Calculated maximum atomic spin moment, volume per atom and formation energy of crystals of three elements

My calculations with PBEsol in VASP gave the maximum atomic spin moment, volume per atom and formation energy of the 10 crystals of three elements shown in the table. I did not calculate the mean atomic mass, since it can be worked out from the chemical formula alone.

| crystal | structure | max. spin moment of an atom (μB) | volume per atom (Å³) | formation energy (eV/atom) | mean atomic mass (u) |
|---|---|---|---|---|---|
| CaCoO3 | cubic perovskite | 1.8 | 10.163 | -1.801 | 29.40 |
| AlCoNi6 | P4/mmm | 1.8 | 10.650 | -0.210 | 54.76 |
| Al8Co3Ni5 | Pmmm | 0.5 | 11.572 | -0.653 | 42.88 |
| MoPO5 | P4/n | 0.8 | 11.586 | -2.124 | 29.56 |
| Fe5Ni3Pt2 | P2/m | 2.7 | 11.912 | -0.087 | 84.55 |
| Al3CoCu3 | R3m | 0.6 | 12.619 | -0.135 | 47.22 |
| CuIrF8 | Imm2 | 1.2 | 13.317 | -1.327 | 40.77 |
| MnNi2Hg | Heusler | 3.5 | 13.320 | 0.107 | 93.23 |
| LaMn3Si2 | P6/mmm | 1.9 | 15.098 | -0.397 | 59.98 |
| Eu3In4Ni4 | I-43m | 6.6 | 20.995 | -0.363 | 104.54 |

At the top of the range for maximum atomic spin moment is Eu3In4Ni4 with 6.6 μB, and at the bottom is Al8Co3Ni5 with 0.5 μB. When I compared the maximum atomic spin moment with the mean atomic mass, a larger maximum atomic spin moment was most of the time linked to a higher mean atomic mass. For CaCoO3 and Al3CoCu3, the relation is reversed. The maximum atomic spin moment of CaCoO3 is larger (1.8 μB against 0.6 μB), but its mean atomic mass is lower (29.40 u against 47.22 u). MoPO5 is another exception: its maximum atomic spin moment is larger than that of Al8Co3Ni5 (0.8 μB against 0.5 μB), but its mean atomic mass is lower (29.56 u against 42.88 u).